### The minimum direct gaps of crystals that contain scandium

We calculated the minimum direct gaps of 6 crystals that contain scandium with SCAN in VASP. The table reports the results. Before these calculations, the structures were relaxed with HSE06. The column of mean atomic masses is taken from the formulas rather than computed.

<table>
<tr><th>crystal</th><th>structure</th><th>mean atomic mass (u)</th><th>minimum direct gap (eV)</th></tr>
<tr><td>Lu2ScAlO6</td><td>C2/m</td><td>51.79</td><td>4.42</td></tr>
<tr><td>La2ScInO6</td><td>R-3</td><td>53.36</td><td>5.05</td></tr>
<tr><td>Sc5GaN6</td><td>C2/m</td><td>31.55</td><td>1.74</td></tr>
<tr><td>La2ScAlO6</td><td>C2/m</td><td>44.58</td><td>4.62</td></tr>
<tr><td>Sc2CdO4</td><td>R3m</td><td>38.05</td><td>2.63</td></tr>
<tr><td>ScAlIn2O6</td><td>C2/m</td><td>39.76</td><td>2.17</td></tr>
</table>

Crystals with a larger minimum direct gap tend to have a higher mean atomic mass as well. The tendency does not hold for La2ScAlO6 and Lu2ScAlO6. Although the minimum direct gap is larger for La2ScAlO6, at 4.62 eV compared with 4.42 eV, its mean atomic mass of 44.58 u is lower than the 51.79 u of Lu2ScAlO6.